Bulk modulus and Young's modulus across crystals that contain oxygen

Calculated bulk modulus and Young's modulus for 6 crystals that contain oxygen follow. Method: BLYP, program: VASP.

| crystal | structure | bulk modulus (GPa) | Young's modulus (GPa) |
|---|---|---|---|
| Ba2MgWO6 | Fm-3m | 113.6 | 164.62 |
| BaSrMgWO6 | F-43m | 119.0 | 176.61 |
| BaZrO3 | cubic perovskite | 141.3 | 217.40 |
| BaTaO3 | cubic perovskite | 166.0 | 222.91 |
| BaTiO3 | cubic perovskite | 153.1 | 244.06 |
| HfGeO4 | Cmmm | 195.4 | 271.58 |

At the top of the bulk modulus range is HfGeO4 with 195.4 GPa. At the bottom is Ba2MgWO6 with 113.6 GPa. A higher Young's modulus generally goes with a higher bulk modulus, though not in every case. An exception: BaTiO3 has a higher Young's modulus than BaTaO3 (244.06 GPa, 222.91 GPa), while its bulk modulus of 153.1 GPa is lower than the 166.0 GPa of BaTaO3.